**Point defects in crystals that contain palladium: distance to the site's neighbours and change in volume per atom**

The entries in the table are the distance to the site's neighbours and change in volume per atom of 7 point defects in crystals that contain palladium, computed with PET-OMat-S in UPET 0.3.1.

```
crystal   crystal structure                      defect  mean distance to neighbours (Å)  change in volume (%)
Al2Pd          antifluorite                    6.25% Pt                           2.5663                   0.0
PdSi                   Pnma   C-doped, cell of 32 atoms                           2.6409                   0.9
Pd2SiGe              Pmn2_1                      25% In                           2.8053                   2.2
Ni5Pd2Pt             P4/mmm                      25% Fe                           2.5620                  -1.8
Ga5Pd                I4/mcm  Cu-doped, cell of 24 atoms                           2.6593                  -0.4
Au2PdSn3               R-3c  Ag-doped, cell of 24 atoms                           2.9116                   1.4
Mg2Pd3Si               R-3m  Bi-doped, cell of 24 atoms                           2.7037                   5.2
```

On the whole, the distance to the site's neighbours is larger where the change in volume per atom is larger. Bi-doped Mg2Pd3Si and Ag-doped Au2PdSn3 go against this trend. Bi-doped Mg2Pd3Si has the larger change in volume per atom of the two (5.2 % against 1.4 %), yet its distance to the site's neighbours, 2.7037 Å, is smaller than that of Ag-doped Au2PdSn3, 2.9116 Å. Taking the 3 crystals that contain silicon as one group and the rest as another, the mean change in volume per atom comes to 2.8 % and -0.2 %. The change in volume per atom ranges from -1.8 % for Ni5Pd2Pt with 25% Fe to 5.2 % for Bi-doped Mg2Pd3Si.